For 10 films that contain tantalum, we calculated the electron affinity, ionisation energy and minimum direct gap with PBE0@PBE in GPAW, and the results are listed in the table. The structures used here had already been relaxed with another method, PBEsol.

```
crystal           crystal structure    film  electron affinity (eV)  ionisation energy (eV)  minimum direct gap (eV)
YTaO4(010)                     P2/c  16.3 Å                     2.5                     9.2                    6.903
LaTaO4(010)                    C2/c  17.1 Å                     2.0                     8.5                    6.476
Ta2O5(110)                     Cmmm   7.3 Å                     2.9                     8.2                    6.058
Li2TaNbO6(11-20)                R-3   5.2 Å                     2.4                     8.5                    6.056
LaTaSi2O8(100)                I-4m2  10.3 Å                     2.9                     8.6                    5.765
LiTaO3(11-20)                   R3c   7.7 Å                     2.9                     8.6                    5.680
NaTaO3(11-20)                   R3c  11.0 Å                     2.6                     8.1                    5.528
TaAgO3(11-20)                  R-3c   5.5 Å                     2.6                     7.1                    4.817
MgTa2O6(001)               P4_2/mnm   4.6 Å                     4.6                     9.0                    4.376
TaNO(001)                    P2_1/c  10.2 Å                     4.3                     8.0                    3.803
```

A larger electron affinity usually goes with a smaller minimum direct gap in this table. This is a tendency, and it has exceptions. The tendency does not hold everywhere. Take Ta2O5(110) and NaTaO3(11-20): Ta2O5(110) has the larger electron affinity, 2.9 eV against 2.6 eV, but its minimum direct gap of 6.058 eV is larger than the 5.528 eV of NaTaO3(11-20). If we sort the table by electron affinity, MgTa2O6(001) comes out on top with 4.6 eV and LaTaO4(010) at the bottom with 2.0 eV.